Computed volume per atom and density for crystals that contain barium

Below are the volume per atom and density of 7 crystals that contain barium, obtained from PBE calculations in the unnamed plane-wave code.

```
crystal,structure,volume per atom (Å³),density (g/cm³)
BaSrHfSnO6,F-43m,14.38,7.1
BaHgSeO,Pm,25.20,7.1
Ba2TiSnO6,P4/mmm,13.78,6.5
Ba3Ti2SnO9,Cmmm,13.50,6.3
BaSrTiRuO6,P4/nmm,12.63,6.2
Ba2ZnCdSe2O2,Pm,24.13,5.5
Ba3Al2Si2,Immm,31.50,3.9
```

No consistent trend links the volume per atom to the density here. Density follows directly from two quantities: the mean atomic mass and the volume per atom. Their ratio, in u per Å³, times 1.6605 gives g/cm³. Ba3Al2Si2 has the largest volume per atom in the table, at 31.50 Å³, and BaSrTiRuO6 the smallest, at 12.63 Å³.